Calculations with r2SCAN in VASP 6.6.1 were carried out for 7 crystals that contain antimony, and the resulting density, longitudinal speed of sound, transverse speed of sound and shear modulus are tabulated below.

```
crystal             density (g/cm³)  longitudinal speed of sound (km/s)  transverse speed of sound (km/s)  shear modulus (GPa)
GaHgSbSe (R3m)                 6.70                                3.52                              1.90                   24
Mg2BiSb3O12 (Cmm2)             6.50                                6.87                              3.87                   97
In4GeSb2Te (I-42m)             5.51                                3.61                              1.97                   22
Ga3SbAs2 (P3m1)                5.37                                4.68                              2.75                   41
Al2GaIn3Sb6 (P31m)             5.16                                4.05                              2.28                   27
Cs2AgSbBr6 (Fm-3m)             4.57                                2.92                              1.49                   10
Al3GaSb3As (R3m)               4.43                                4.91                              2.83                   36
```

If the crystals are sorted by density, the values of shear modulus show no recognisable trend. Of the crystals listed, GaHgSbSe has the highest density (6.70 g/cm³), while Al3GaSb3As has the lowest density (4.43 g/cm³).